Calculated density of states near the Fermi level and formation energy of crystals of space group P3m1

Listed below are 8 crystals of space group P3m1 together with their density of states near the Fermi level and formation energy, as calculated in CP2K 2026.2 at the PBE level. The mean atomic mass is simply read off from the formula of each crystal, not obtained from the calculations.

```
crystal     mean atomic mass (u)  DOS within 0.2 eV of the Fermi level (states/eV per atom)  formation energy (eV/atom)
NbVBC                         42                                                      0.472                      -0.522
NbVCO                         43                                                      0.518                      -1.127
Si3Ge2SnC2                    47                                                      0.217                       0.190
TaBC2                         54                                                      0.448                       0.524
TaNb3N4                       64                                                      0.284                      -0.786
Ge3Sn                         84                                                      0.087                       0.064
GaIn2Sb2N                     93                                                      0.212                       0.180
GeSnPbC                      103                                                      0.539                       0.806
```

The highest density of states near the Fermi level in the table belongs to GeSnPbC, at 0.539 states/eV per atom, and the lowest to Ge3Sn, at 0.087 states/eV per atom. In this table there is no clear relation between the density of states near the Fermi level and the mean atomic mass. The 5 crystals that contain carbon have a mean density of states near the Fermi level of 0.439 states/eV per atom, the others a mean of 0.194 states/eV per atom.